For this table we took 7 crystals that contain molybdenum and ran HSE03 calculations in VASP 6.6.1 to get their band gaps. The geometries came from an earlier relaxation with r2SCAN. Unlike the other columns, the mean atomic mass needed no calculation, since the formula fixed it.

```
crystal    structure  mean atomic mass (u)  band gap (eV)
MoSi2         P6_222                    51           0.41
MoSiGe        P3_212                    66           0.37
Mo3Si4Ge2         C2                    61           0.31
Mo3SiGe5          C2                    75           0.23
W2MoSi6         C222                    70           0.19
PtWMo2          Amm2                   143           0.00
NbMoAs4         P2/m                    81           0.00
```

We grouped together the 3 crystals that contain germanium. Their band gap averaged 0.30 eV, while the other crystals averaged 0.15 eV. As a tendency rather than a strict rule, the crystals with the larger band gaps had the lower mean atomic masses. One exception was MoSiGe against Mo3Si4Ge2. MoSiGe had the larger band gap (0.37 eV against 0.31 eV), yet its mean atomic mass was higher, 66 u against 61 u.